Substitution energy and gap between filled and empty levels in point defects in crystals that contain sodium

For 8 point defects in crystals that contain sodium, the table gives the substitution energy and gap between filled and empty levels as calculated with PBE in GPAW.

```
crystal         crystal structure                      defect  substitution energy (eV)  gap between filled and empty levels (eV)
NaF                     rock salt  Hg-doped, cell of 32 atoms                      4.49                                      0.18
Ba3Na2SrLi2H12              P-4m2  Hg-doped, cell of 40 atoms                      3.27                                      0.00
NaLiC2                       Imm2  Be-doped, cell of 32 atoms                      2.20                                      0.18
Na3CuO2                      R-3c  Pt-doped, cell of 24 atoms                      0.86                                      0.00
Na3BP2                     P2_1/c  Se-doped, cell of 24 atoms                      0.46                                      0.00
Na3Li3Bi2                   P-6m2  Sb-doped, cell of 24 atoms                     -0.30                                      0.26
Na2Te                        Pnma  Se-doped, cell of 24 atoms                     -0.32                                      1.61
NaBr                    rock salt  Cl-doped, cell of 32 atoms                     -0.34                                      4.10
```

Crystals with a higher substitution energy mostly have a smaller gap between filled and empty levels. The tendency fails for Hg-doped NaF against Pt-doped Na3CuO2: the substitution energy of Hg-doped NaF is higher (4.49 eV versus 0.86 eV), and still its gap between filled and empty levels is larger (0.18 eV versus 0.00 eV). We find a further counterexample in Be-doped NaLiC2 and Se-doped Na3BP2. The substitution energy of Be-doped NaLiC2 is higher (2.20 eV compared with 0.46 eV), but the gap between filled and empty levels of Be-doped NaLiC2 is larger than that of Se-doped Na3BP2, at 0.18 eV against 0.00 eV.

The defects are neutral, and their energies refer to atoms exchanged with the pure elements.